Summary of lattice parameter c, formation energy and mean nearest-neighbour distance in crystals of space group P6/mmm that contain phosphorus

The table lists lattice parameter c, formation energy and mean nearest-neighbour distance for 7 crystals of space group P6/mmm that contain phosphorus, calculated with MACE-MPA-0 in MACE.

```
crystal  c (Å)  formation energy (eV/atom)  mean nearest-neighbour distance (Å)
ErP2     3.566                       −0.71                                2.591
HfP2     3.302                       −0.23                                2.584
ScP2     3.507                       −0.51                                2.537
ZrP2     3.334                       −0.35                                2.581
HfCo3P2  3.393                       −0.74                                2.316
YP2      3.689                       −0.72                                2.619
Ag2P     2.756                        0.41                                2.734
```

A higher formation energy mostly goes with a smaller lattice parameter c. This does not hold for ErP2 and HfCo3P2. Although ErP2 has the higher formation energy (−0.71 eV/atom against −0.74 eV/atom), its lattice parameter c of 3.566 Å is larger than the 3.393 Å of HfCo3P2. The highest formation energy belongs to Ag2P (0.41 eV/atom), the lowest to HfCo3P2 (−0.74 eV/atom).